For 17 crystals that contain copper I calculated the shear modulus and density with MACE-MPA-0+D3(BJ) in MACE. The results are in the table that follows.

```json
[
  {"crystal": "CdCu2GeTe4", "structure": "I-4", "shear modulus (GPa)": 14, "density (g/cm³)": 6.00},
  {"crystal": "ScInCu2O4", "structure": "P312", "shear modulus (GPa)": 34, "density (g/cm³)": 5.41},
  {"crystal": "Li7Cu2N3", "structure": "R-3m", "shear modulus (GPa)": 44, "density (g/cm³)": 2.87},
  {"crystal": "NbCuO3", "structure": "R-3", "shear modulus (GPa)": 17, "density (g/cm³)": 5.85},
  {"crystal": "GaCu2BS4", "structure": "I-4", "shear modulus (GPa)": 40, "density (g/cm³)": 4.36},
  {"crystal": "Y4Cu4SeS3O4", "structure": "I4mm", "shear modulus (GPa)": 36, "density (g/cm³)": 5.83},
  {"crystal": "VCu3SeS3", "structure": "R3m", "shear modulus (GPa)": 30, "density (g/cm³)": 4.49},
  {"crystal": "TaCuO3", "structure": "R-3c", "shear modulus (GPa)": 70, "density (g/cm³)": 8.69},
  {"crystal": "AlGaCu2Te2Se2", "structure": "C2", "shear modulus (GPa)": 23, "density (g/cm³)": 5.46},
  {"crystal": "GaInCu2O4", "structure": "P2/m", "shear modulus (GPa)": 45, "density (g/cm³)": 6.19},
  {"crystal": "Cu2WSe2S2", "structure": "Fmm2", "shear modulus (GPa)": 22, "density (g/cm³)": 5.73},
  {"crystal": "AlGaCu2O4", "structure": "Pnnm", "shear modulus (GPa)": 63, "density (g/cm³)": 5.63},
  {"crystal": "InCuI2Br2", "structure": "P2/m", "shear modulus (GPa)": 8, "density (g/cm³)": 5.54},
  {"crystal": "InCuSeS", "structure": "Cc", "shear modulus (GPa)": 20, "density (g/cm³)": 5.30},
  {"crystal": "KTiCuN2", "structure": "P-4m2", "shear modulus (GPa)": 18, "density (g/cm³)": 3.79},
  {"crystal": "LiCu7O4", "structure": "P2/m", "shear modulus (GPa)": 9, "density (g/cm³)": 5.64},
  {"crystal": "Cu2HgSiTe4", "structure": "I-42m", "shear modulus (GPa)": 19, "density (g/cm³)": 6.48}
]
```

TaCuO3 has the highest density in the table, at 8.69 g/cm³, and Li7Cu2N3 the lowest density, at 2.87 g/cm³. Comparing density with shear modulus across these crystals gives no recognisable trend. Mean density: 6.18 g/cm³ for the 7 crystals that contain oxygen, 5.00 g/cm³ for the others.